We calculated the band gaps of 7 crystals of space group Cm that contain oxygen at the r2SCAN level with GPAW 26.7.0. The values are listed in the table below. The mean atomic mass requires no calculation, being determined by the composition of each crystal.

```
crystal   band gap (eV)  mean atomic mass (u)
Ti2WMoO8           0.51                    42
ZnSiO3             1.40                    28
CrW3O12            1.48                    50
MgZn2O3            1.97                    34
Ta3NbO10           2.38                    57
HfTiO4             3.51                    48
Sc3InO6            4.18                    35
```

Sc3InO6 shows the largest band gap of all entries, 4.18 eV. At the other end of the range lies Ti2WMoO8, with 0.51 eV. The band gap and the mean atomic mass do not appear to be correlated in any obvious way for these crystals.